**Table of longitudinal speed of sound, Poisson's ratio and Young's modulus for crystals of space group R3**

This table holds the longitudinal speed of sound, Poisson's ratio and Young's modulus of 11 crystals of space group R3. The numbers come from MACE-MPA-0 calculations run in MACE.

| crystal | longitudinal speed of sound (km/s) | Poisson's ratio | Young's modulus (GPa) |
|---|---|---|---|
| ZnCdGeSnO6 | 4.949 | 0.296 | 111.77 |
| Al3GaO6 | 9.354 | 0.261 | 323.71 |
| AlGa4In3O12 | 6.604 | 0.316 | 197.00 |
| RbNiP3O9 | 5.177 | 0.191 | 70.43 |
| AlGa3S6 | 5.572 | 0.379 | 64.18 |
| GaIn3S6 | 4.748 | 0.373 | 58.25 |
| Mg2Zn2Ge3SnO12 | 6.653 | 0.309 | 177.27 |
| MgZn5O6 | 6.048 | 0.357 | 110.60 |
| LuTaPb2O6 | 4.143 | 0.353 | 97.45 |
| LuSc2AlO6 | 7.107 | 0.284 | 221.19 |
| ZnIn2SnO6 | 5.587 | 0.330 | 142.40 |

Of all crystals in the table, Al3GaO6 has the highest longitudinal speed of sound (9.354 km/s). LuTaPb2O6 has the lowest longitudinal speed of sound (4.143 km/s). Crystals with a higher Young's modulus tend to have a higher longitudinal speed of sound as well.

Compare ZnCdGeSnO6 (Young's modulus 111.77 GPa, longitudinal speed of sound 4.949 km/s) with AlGa3S6 (Young's modulus 64.18 GPa, longitudinal speed of sound 5.572 km/s). ZnCdGeSnO6 has the higher Young's modulus, yet the lower longitudinal speed of sound. Of the crystals listed, 4 contain aluminium. Their longitudinal speed of sound averages 7.159 km/s, against 5.329 km/s for the others.